The table below lists the formation energy and minimum direct gap of 14 crystals that contain oxygen. All values were calculated with PBEsol in VASP.

```
crystal	structure	formation energy (eV/atom)	minimum direct gap (eV)
AlPO4	P-42_1m	-2.341	3.73
Ti2Bi2O7	Fd-3m	-2.307	2.65
LaY5Ta2O14	C2/m	-3.519	3.58
Al4SnO8	C2/m	-2.785	3.59
Ca2Ge3O8	C2/m	-2.302	3.50
LaScIn2O6	R32	-2.458	2.92
MgZn2Be2O5	Cm	-2.181	2.29
K2BiSbO4	C2	-1.518	1.62
ScTaPb2O6	Fm-3m	-2.457	2.50
TiSi3O8	R-3m	-2.896	4.35
RbYSn2O6	I-42m	-2.132	1.47
MoSnO5	Pm	-1.737	1.16
Hf2SiSnO8	Pmmm	-2.796	1.98
HfAl2PbO6	P4/mmm	-2.617	2.99
```

Broadly, the formation energy moves against the minimum direct gap: a larger minimum direct gap mostly goes with a lower formation energy. Ca2Ge3O8 and Hf2SiSnO8 show an exception. The minimum direct gap is larger for Ca2Ge3O8 (3.50 eV, against 1.98 eV for Hf2SiSnO8), yet the formation energy of Ca2Ge3O8 is higher: -2.302 eV/atom against -2.796 eV/atom. The minimum direct gap ranges from 1.16 eV for MoSnO5 to 4.35 eV for TiSi3O8. A mean minimum direct gap of 2.05 eV is found for the 4 crystals that contain tin, against 3.01 eV for all other crystals in the table.